### Band gaps in crystals that contain indium, calculated values

Values of band gaps for 8 crystals that contain indium. They were calculated in CP2K with PBEsol. Mean atomic mass does not depend on the calculations. The formula fixes it.

```
crystal	structure	band gap (eV)	mean atomic mass (u)
Sr3Al6InCd2Sb3	P31m	0.00	75
Sc3AlIn2N6	C2/m	1.08	40
AlIn3As2P2	Cm	0.53	73
ZnIn2S4	I-42m	1.32	60
In3Cu	Cu3Au type	0.00	102
GaIn6SbAs6	R3m	0.00	95
InBSbN	R3m	0.00	65
NbInO4	Pban	1.88	45
```

There is a tendency here. Crystals with a higher mean atomic mass usually have a smaller band gap. Compare AlIn3As2P2 with InBSbN. AlIn3As2P2 has the higher mean atomic mass (73 u against 65 u), but its band gap is larger (0.53 eV against 0.00 eV). Crystals that contain antimony number 3. On average their band gap is 0.00 eV. For the remaining crystals it is 0.96 eV.